We calculated the volume per atom and Debye temperature of 15 crystals that contain tantalum with PET-OMat-S, using UPET, and collected the results in the table below. The mean atomic mass is set by the formula alone, not by the calculations.

\begin{tabular}{lrrrr}
\hline
crystal & structure & volume per atom (Å³) & elastic Debye temperature (K) & mean atomic mass (u) \\
\hline
Zr2TaSi2 & P4/mbm & 17.7 & 441.68 & 83.9 \\
TaNbCr2N2 & P4mm & 11.3 & 573.83 & 67.6 \\
Ta5Nb3N8 & Amm2 & 10.8 & 568.46 & 81.0 \\
TaNb2Ru9 & Cmmm & 14.8 & 421.47 & 106.4 \\
Ta3Ga & Pm-3n & 17.6 & 227.47 & 153.1 \\
TiTaCo3Ru3 & P4mm & 13.2 & 407.73 & 88.6 \\
TaAl3 & I4/mmm & 16.0 & 469.85 & 65.5 \\
Ta3NbSi2 & Fmm2 & 16.3 & 397.76 & 115.3 \\
Hf3Ta2Si & P6\_3/mmc & 20.1 & 260.33 & 154.2 \\
Ta2Co9Mo & R-3m & 11.8 & 463.23 & 82.4 \\
TaIr2RuO8 & Cmm2 & 11.2 & 456.01 & 66.2 \\
TaNbP2 & Pmm2 & 16.1 & 493.28 & 84.0 \\
TaNi3 & I4/mmm & 12.3 & 395.55 & 89.3 \\
TiTaSiGe & Cm & 16.1 & 342.12 & 82.4 \\
TaMoN2 & P-6m2 & 10.5 & 591.28 & 76.2 \\
\hline
\end{tabular}

On the whole, the mean atomic mass drops as the Debye temperature rises, though not in every case. TaNb2Ru9 and TiTaSiGe run the other way. The Debye temperature of TaNb2Ru9, at 421.47 K, is higher than the 342.12 K of TiTaSiGe, yet the mean atomic mass of TaNb2Ru9 is higher, at 106.4 u against 82.4 u.

Another exception is Ta5Nb3N8 compared with TaIr2RuO8. Its Debye temperature is higher, 568.46 K against 456.01 K. Its mean atomic mass, at 81.0 u, is nonetheless higher than that of TaIr2RuO8, at 66.2 u. Averaged over the 3 crystals that contain nitrogen, the Debye temperature is 577.86 K. For the others it is 398.04 K.